The table lists the lattice parameter a, minimum direct gap and formation energy of 7 crystals with the half-Heusler structure, calculated with PBEsol in VASP 6.6.1.

```
crystal  a (Å)  minimum direct gap (eV)  formation energy (eV/atom)
LaPtSb   6.763                      0.3                     -1.1518
LaNiBi   6.627                      0.8                     -0.7143
VCoSi    5.363                      1.0                     -0.6120
CaMgGe   6.712                      1.1                     -0.5125
CsKTe    8.505                      2.2                     -0.9863
PbICl    7.396                      2.6                     -0.9112
LiAlC    4.891                      3.4                     -0.1319
```

Range of the lattice parameter a: from 4.891 Å for LiAlC to 8.505 Å for CsKTe. In most cases, the crystal with the larger lattice parameter a has the lower formation energy.

An exception: the lattice parameter a of CaMgGe is larger than that of LaNiBi (6.712 Å against 6.627 Å), but its formation energy is higher (-0.5125 eV/atom against -0.7143 eV/atom). Similar lattice parameter a, different formation energy: LaPtSb has 6.763 Å and -1.1518 eV/atom, CaMgGe has 6.712 Å and -0.5125 eV/atom.